Change in volume per atom and distance to the site's neighbours computed for a set of zinc-doped crystals

The table lists 9 zinc-doped crystals with their change in volume per atom and distance to the site's neighbours. We calculated these values with r2SCAN, using VASP.

```
crystal	crystal structure	defect	change in volume (%)	mean distance to neighbours (Å)
AlBPN	P3m1	Zn-doped, cell of 36 atoms	2.6	1.979
Al4C3	R-3m	Zn-doped, cell of 28 atoms	0.7	2.081
AlN	rock salt	Zn-doped, cell of 32 atoms	1.4	2.101
MgO	rock salt	Zn-doped, cell of 32 atoms	0.4	2.127
AlGa2In3P6	Cm	Zn-doped, cell of 36 atoms	-0.2	2.405
GaAlAs2	Cm	Zn-doped, cell of 32 atoms	-0.1	2.445
Al2Cu	antifluorite	Zn-doped, cell of 24 atoms	-0.1	2.500
NbAl3	I4/mmm	Zn-doped, cell of 36 atoms	-0.1	2.804
CaMg3	Fm-3m	Zn-doped, cell of 32 atoms	-1.7	3.128
```

We observe an inverse trend between the change in volume per atom and the distance to the site's neighbours. Exceptions may occur. Zn-doped Al2Cu and Zn-doped AlGa2In3P6 form an exception. Zn-doped Al2Cu leads in change in volume per atom, with -0.1 % against -0.2 %. Its distance to the site's neighbours is larger nonetheless, with 2.500 Å against 2.405 Å.